## Poisson's ratio and longitudinal speed of sound of crystals of space group Immm from calculation

Below are the calculated Poisson's ratio and longitudinal speed of sound of 9 crystals of space group Immm. All values come from PBEsol calculations in VASP.

| crystal | Poisson's ratio | longitudinal speed of sound (km/s) |
|---|---|---|
| Mg2NiO3 | 0.238 | 8.37 |
| NaLi2F3 | 0.251 | 6.43 |
| HfSi3O8 | 0.263 | 8.78 |
| HfGe3O8 | 0.283 | 7.26 |
| Li2PtO2 | 0.296 | 4.61 |
| HfSn3O8 | 0.302 | 6.55 |
| NbPt2 | 0.304 | 5.06 |
| InAs | 0.330 | 3.94 |
| VAu2 | 0.370 | 3.91 |

In this set, VAu2 has the lowest longitudinal speed of sound, 3.91 km/s, and HfSi3O8 the highest, 8.78 km/s. In general, the Poisson's ratio is lower where the longitudinal speed of sound is higher.

HfGe3O8 and NaLi2F3 run against this tendency. The longitudinal speed of sound is 7.26 km/s for HfGe3O8 and 6.43 km/s for NaLi2F3, but the Poisson's ratio of HfGe3O8, 0.283, is higher than that of NaLi2F3, 0.251. A mean longitudinal speed of sound of 7.11 km/s is found for the 5 crystals that contain oxygen, against 4.83 km/s for the remaining ones.